# Crystals of two elements, calculated Debye temperature, volume per atom and shear modulus

The table lists the Debye temperature, volume per atom and shear modulus of 14 crystals of two elements, calculated with PET-OMat-S in UPET 0.3.1.

```
crystal     structure  elastic Debye temperature (K)  volume per atom (Å³)  shear modulus (GPa)
NiIr             Pmmn                            397                  12.8               127.34
AlN          P6_3/mmc                            907                   9.9               119.25
CuRh          WC type                            364                  13.2                69.26
Si7C               Pm                            646                  17.5                64.03
FeAs4            C2/c                            391                  18.5                62.86
Si3Ge           P-4m2                            513                  21.1                57.39
Si7Ge5             Cm                            456                  21.7                53.42
NiGe             Pnma                            352                  13.6                50.79
CoAg          WC type                            292                  14.6                43.21
Cu3N        ReO3 type                            350                  13.8                38.56
Pt7Sb           Fm-3m                            172                  16.2                31.56
In2Pt    antifluorite                            175                  22.5                22.58
CuSe      zinc blende                            153                  20.7                 8.84
FeSe         wurtzite                            102                  21.4                 3.62
```

A higher Debye temperature tends to go with a higher shear modulus. The tendency fails for Si7C compared with NiIr: Debye temperature 646 K against 397 K, yet shear modulus 64.03 GPa against 127.34 GPa, so its shear modulus is lower despite its higher Debye temperature. Si3Ge is also an exception: its Debye temperature is higher than that of CuRh (513 K against 364 K), yet its shear modulus, 57.39 GPa, is lower than the 69.26 GPa of CuRh.